The minimum direct gap and effective hole mass of 11 crystals of three elements follow, all computed in VASP 6.6.1 with revTPSS. The geometries are those relaxed beforehand with PBEsol.

| crystal | structure | minimum direct gap (eV) | hole mass (mₑ) |
|---|---|---|---|
| ScAlN2 | P-4m2 | 2.888 | 1.91 |
| LaH2F | P4/mmm | 2.775 | 0.71 |
| ScH2F | P4/mmm | 2.770 | 0.72 |
| CsCu2I3 | Cmcm | 2.423 | 1.27 |
| Ga3AlN4 | Amm2 | 2.102 | 0.45 |
| Zr2Si3C5 | R3m | 1.167 | 1.61 |
| Sc2AsN | Cm | 1.157 | 0.50 |
| InAlN2 | P-4m2 | 1.045 | 0.32 |
| Al5SbAs4 | R3m | 1.014 | 0.29 |
| FeTeS | Pmn2_1 | 0.582 | 0.59 |
| In4AsP3 | I-42m | 0.527 | 0.10 |

The largest effective hole mass belongs to ScAlN2 (1.91 mₑ), the smallest to In4AsP3 (0.10 mₑ). Crystals with a larger minimum direct gap tend to have a larger effective hole mass as well. Exceptions exist, among them LaH2F and Zr2Si3C5. The minimum direct gap of LaH2F is larger (2.775 eV versus 1.167 eV), while its effective hole mass is smaller (0.71 mₑ versus 1.61 mₑ). Crystals that contain arsenic (3 in the table) average 0.30 mₑ in effective hole mass, against 0.95 mₑ for the others.